We calculated the density of states near the Fermi level, work function and net spin moment per atom of 8 films with (110) faces with RPBE in SIESTA 5.4.2. The results are collected in the table. Structural relaxation was done separately, with PBE, before these calculations.

```
crystal	crystal structure	film	DOS within 0.2 eV of the Fermi level (states/eV per atom)	work function (eV)	net moment per atom (μB)
NiAu2Pd(110)	P4/mmm	4.1 Å	1.3	4.91	0.239
ZrCrRu2(110)	P4/mmm	4.5 Å	1.2	3.58	0.505
FeNi(110)	P4mm	7.1 Å	1.1	3.93	1.727
VCo2Si(110)	Heusler	4.0 Å	0.8	4.24	0.219
Ti2MnCo(110)	P4/mmm	8.4 Å	0.8	3.72	0.289
MnNi2Sn(110)	Heusler	8.6 Å	0.6	4.06	1.115
Cr3Se4(110)	C2/m	3.5 Å	0.5	4.77	1.429
MnZnPd2(110)	Pmmm	6.7 Å	0.4	4.30	1.131
```

In this set, ZrCrRu2(110) has the smallest work function, 3.58 eV, and NiAu2Pd(110) the largest, 4.91 eV. In this table, the density of states near the Fermi level and the work function show no clear relation.